The table lists maximum atomic spin moment, distance to the site's neighbours and change in volume per atom for 14 point defects in crystals that contain sulfur, calculated with r2SCAN+D3(BJ) in VASP 6.6.1.

```
crystal	crystal structure	defect	max. spin moment of an atom (μB)	mean distance to neighbours (Å)	change in volume (%)
Ga3InS4	P3m1	Br-doped, cell of 32 atoms	0.1	2.79	0.599
PtSnS4	P-3m1	As-doped, cell of 24 atoms	0.2	2.45	-1.069
ScAgP2S6	P-31c	Ca-doped, cell of 40 atoms	0.2	2.80	1.208
SbSI	Pnma	Sn-doped, cell of 24 atoms	0.2	2.64	0.279
W4Se3S5	Cm	12.5% Sb	0.3	2.61	3.910
WMoS4	Pmmn	12.5% Al	0.4	2.40	0.505
WS2	P6_3/mmc	Au-doped, cell of 24 atoms	0.4	2.55	2.920
VMoS4	P-6m2	Al-doped, cell of 24 atoms	0.9	2.39	0.660
Zr2TiVS8	P-3m1	Se-doped, cell of 36 atoms	1.3	2.57	0.558
ZrVSe2S2	P-3m1	12.5% As	1.4	2.50	-0.836
ZrHf2SeS5	P3m1	12.5% V	1.5	2.51	-1.322
PtS2	CdI2 type	16.7% V	1.5	2.40	-0.995
WMoSe2S2	P-6m2	25% Fe	2.5	2.36	-0.268
WSeS	P-6m2	Fe-doped, cell of 24 atoms	2.6	2.38	-0.221
```

Fe-doped WSeS has the largest maximum atomic spin moment at 2.6 μB. Br-doped Ga3InS4 has the smallest maximum atomic spin moment at 0.1 μB. A larger distance to the site's neighbours generally goes with a smaller maximum atomic spin moment here, though not in every case. One exception: the distance to the site's neighbours of Se-doped Zr2TiVS8 is larger than that of As-doped PtSnS4, 2.57 Å against 2.45 Å, yet its maximum atomic spin moment, 1.3 μB, is larger than 0.2 μB. ZrHf2SeS5 with 12.5% V is another exception: its distance to the site's neighbours is larger than that of WMoS4 with 12.5% Al (2.51 Å against 2.40 Å), yet its maximum atomic spin moment is larger (1.5 μB against 0.4 μB). Similar distance to the site's neighbours, different maximum atomic spin moment: Al-doped VMoS4 at 2.39 Å and 0.9 μB, Fe-doped WSeS at 2.38 Å and 2.6 μB. The 5 crystals that contain selenium have a mean maximum atomic spin moment of 1.7 μB, the rest 0.6 μB.